The following table gives calculated transverse speed of sound, elastic constant C11 and volume per atom for 10 crystals that contain selenium. The calculations used MACE-MPA-0 as implemented in MACE.

\begin{tabular}{lrrrr}
\hline
crystal & structure & transverse speed of sound (km/s) & C11 (GPa) & volume per atom (Å³) \\
\hline
Sn5Te2Se3 & R-3m & 1.8 & 70 & 29.6 \\
Sn2Pb3Se4S & R3m & 1.7 & 72 & 28.6 \\
Zn2TeSe & R3m & 2.1 & 85 & 26.7 \\
Ge4Te3Se & P4/mmm & 2.3 & 93 & 26.0 \\
Ge2TeSe & R3m & 1.5 & 75 & 25.8 \\
Zn5Te2SeS2 & R3m & 2.1 & 80 & 24.7 \\
Ag4TeSe5 & I4/m & 1.6 & 71 & 22.5 \\
Mg6ZnSe7 & R-3m & 2.9 & 115 & 20.6 \\
Zn2SeO & P-4m2 & 2.3 & 135 & 17.1 \\
CaTiSeO2 & P4/mmm & 3.7 & 279 & 16.0 \\
\hline
\end{tabular}

In most pairs of crystals, the one whose transverse speed of sound is higher also has the higher elastic constant C11. Take Sn5Te2Se3 and Ge2TeSe. The transverse speed of sound of Sn5Te2Se3 is higher, 1.8 km/s against 1.5 km/s, but its elastic constant C11, 70 GPa, is lower than that of Ge2TeSe, 75 GPa. CaTiSeO2 shows the highest elastic constant C11 in the table (279 GPa), while Sn5Te2Se3 shows the lowest elastic constant C11 (70 GPa). The results say nothing about whether all of these crystals can be produced, and some are purely hypothetical.